### Volume per atom and density of crystals of space group P3m1

We have now calculated the volume per atom and density for 9 crystals of space group P3m1, using PBE+D3(BJ) in GPAW 26.7.0, and the results are collected in the table. The mean atomic mass is given by the formula of each crystal and is not an output of the calculations. Not every crystal in this list is known to be makeable, and calculations like these cannot tell us. Some exist only on paper.

| crystal | volume per atom (Å³) | density (g/cm³) | mean atomic mass (u) |
|---|---|---|---|
| KGaSeS | 28.672 | 3.183 | 55 |
| TiWSe2S2 | 19.065 | 6.587 | 76 |
| NbSbCl | 21.477 | 6.446 | 83 |
| TaW3SeS7 | 18.019 | 7.955 | 86 |
| Y5AsTe3Se3 | 28.068 | 5.616 | 95 |
| TiSn2Te3Se3 | 26.105 | 6.396 | 101 |
| W2Se3S | 19.177 | 9.188 | 106 |
| In2SbAs | 31.522 | 5.614 | 107 |
| MgHg2Te3 | 34.284 | 6.525 | 135 |

None of the other crystals reaches the volume per atom of MgHg2Te3, which is 34.284 Å³, and none goes below that of TaW3SeS7, which is 18.019 Å³. On the whole, the density goes down as the volume per atom goes up, although some crystals may not fit the trend. A case that breaks the pattern is MgHg2Te3 next to Y5AsTe3Se3. Its volume per atom is larger, 34.284 Å³ compared with 28.068 Å³, and still its density is higher, 6.525 g/cm³ compared with 5.616 g/cm³. MgHg2Te3 has the larger volume per atom, yet it is the denser of the two. The reason is that its atoms are heavier on average, 135 u against 95 u for Y5AsTe3Se3. Since density is the mean atomic mass divided by the volume per atom, that accounts for it. The mean volume per atom is 18.754 Å³ among the 3 crystals that contain tungsten and 28.355 Å³ among those that don't.